**Summary of net spin moment per atom and volume per atom for crystals of space group P1**

All values in the table are calculated. They cover the net spin moment per atom and volume per atom of 9 crystals of space group P1 and come from PBE+U runs in VASP 6.6.1.

```
crystal      net moment per atom (μB)  volume per atom (Å³)
V2RhSbO6                         0.00                 11.80
Sr5Cr4MoO15                      0.00                 12.10
CsCoP3O9                         0.00                 16.92
K2Cr2Ge2O7                       0.00                 17.51
La3ZrCo5O14                      0.17                 13.53
Li6Mn5O10                        0.24                 10.34
Ti2V6AgO13                       0.41                 11.69
LiV4Cr3O12                       0.75                 10.46
VCo6PO12                         0.80                 10.23
```

In most cases a crystal with a larger volume per atom has a smaller net spin moment per atom. One exception is La3ZrCo5O14, whose volume per atom of 13.53 Å³ is larger than the 11.80 Å³ of V2RhSbO6, whilst its net spin moment per atom, 0.17 μB, is larger than 0.00 μB. Although their volumes per atom are close, at 10.34 Å³ for Li6Mn5O10 and 10.23 Å³ for VCo6PO12, the net spin moments per atom differ clearly: 0.24 μB against 0.80 μB. Splitting the table, the 4 crystals that contain vanadium give a mean net spin moment per atom of 0.49 μB, the remainder 0.08 μB.